# Crystals that contain vanadium: bulk modulus, longitudinal speed of sound, transverse speed of sound and formation energy

The bulk modulus, longitudinal speed of sound, transverse speed of sound and formation energy shown for the following 15 crystals that contain vanadium were obtained by calculation, with PET-MAD-S 1.6 as the method and UPET as the code.

| crystal | bulk modulus (GPa) | longitudinal speed of sound (km/s) | transverse speed of sound (km/s) | formation energy (eV/atom) |
|---|---|---|---|---|
| TaV2N3 (P-6m2) | 291.71 | 8.077 | 5.116 | -1.34 |
| TaV2N3 (R32) | 297.69 | 8.066 | 5.049 | -1.38 |
| NbV3N5 (Cm) | 159.76 | 7.301 | 4.431 | -1.17 |
| Ti6V3WSi6 (P312) | 155.82 | 7.222 | 4.304 | -0.77 |
| VWB4 (Pmma) | 252.47 | 7.140 | 4.235 | -0.43 |
| TiVSi2 (Pmmm) | 147.74 | 7.129 | 3.839 | -0.41 |
| TiVSi2 (Cmmm) | 146.22 | 7.022 | 3.719 | -0.40 |
| TaNbVC3 (P-3m1) | 243.46 | 6.884 | 4.049 | -0.66 |
| Ti6VW3Si6 (P312) | 173.49 | 6.509 | 3.760 | -0.68 |
| VMoGe4 (Cmmm) | 150.00 | 6.317 | 4.038 | -0.07 |
| ZrV3Rh12 (Im-3m) | 231.03 | 6.065 | 3.455 | -0.49 |
| V2H (C222) | 171.31 | 6.032 | 2.311 | -0.18 |
| VWN (Cm) | 287.47 | 5.845 | 2.839 | -0.63 |
| VZn6Mo (P4/mmm) | 133.66 | 5.380 | 3.071 | -0.10 |
| Nb2VSn (Ama2) | 141.31 | 4.967 | 2.437 | -0.15 |

The longitudinal speed of sound is highest for TaV2N3 (P-6m2) and lowest for Nb2VSn, with values of 8.077 km/s and 4.967 km/s. On the whole, the longitudinal speed of sound and the transverse speed of sound rise together: a higher longitudinal speed of sound mostly goes with a higher transverse speed of sound.

Compare TiVSi2 (Cmmm) with VMoGe4: the longitudinal speed of sound is 7.022 km/s for TiVSi2 (Cmmm) and 6.317 km/s for VMoGe4, so TiVSi2 (Cmmm) has the higher longitudinal speed of sound. Its transverse speed of sound, however, is lower, 3.719 km/s against 4.038 km/s. The 3 crystals that contain tantalum have a mean longitudinal speed of sound of 7.676 km/s, while the others have a mean of 6.411 km/s. For ZrV3Rh12 and V2H, the longitudinal speed of sound is almost the same (6.065 km/s against 6.032 km/s), whereas the transverse speed of sound differs clearly (3.455 km/s against 2.311 km/s).

Not all of these crystals have necessarily been made. Calculations like these cannot tell, and some exist only on paper.